**Calculated transverse speed of sound, elastic constant C13 and elastic constant C12 for crystals that contain silver**

Below are 16 crystals that contain silver. Their transverse speed of sound, elastic constant C13 and elastic constant C12 come from EAM calculations carried out in LAMMPS.

```
crystal    structure  transverse speed of sound (km/s)  C13 (GPa)  C12 (GPa)
Co2NiAg       I4/mmm                             2.129     130.25      138.7
Co6NiAg        P-6m2                             2.462     114.85      137.8
Co2CuAg         P3m1                             2.095      93.45      119.6
AlCo2Ag        P-6m2                             2.481      82.12      108.2
CuAg         WC type                             1.866      80.23      100.9
NiAg            R-3m                             1.974      90.72      100.7
NiCu2Ag       P4/mmm                             1.597     108.56       98.9
NiAg            P3m1                             1.978      79.88       97.2
Fe2Co3Ag3       P4mm                             2.302     126.91       93.5
Al2CoAg          R3m                             2.643      77.71       91.5
Al9CuAg2      P4/mmm                             2.664      83.05       86.0
Cu3Ag2          R-3m                             1.817      83.72       85.7
Al3Ag         I4/mmm                             2.381      82.74       83.8
Co2CuAg         P4mm                             2.204     122.87       76.3
CoCu2Ag       P4/mmm                             2.044     107.79       65.0
AlAg          P4/mmm                             2.093      80.72       60.4
```

Sorting the crystals by transverse speed of sound gives no clear pattern in their elastic constant C13. Al9CuAg2 has the highest transverse speed of sound in the table, 2.664 km/s, and NiCu2Ag the lowest, 1.597 km/s.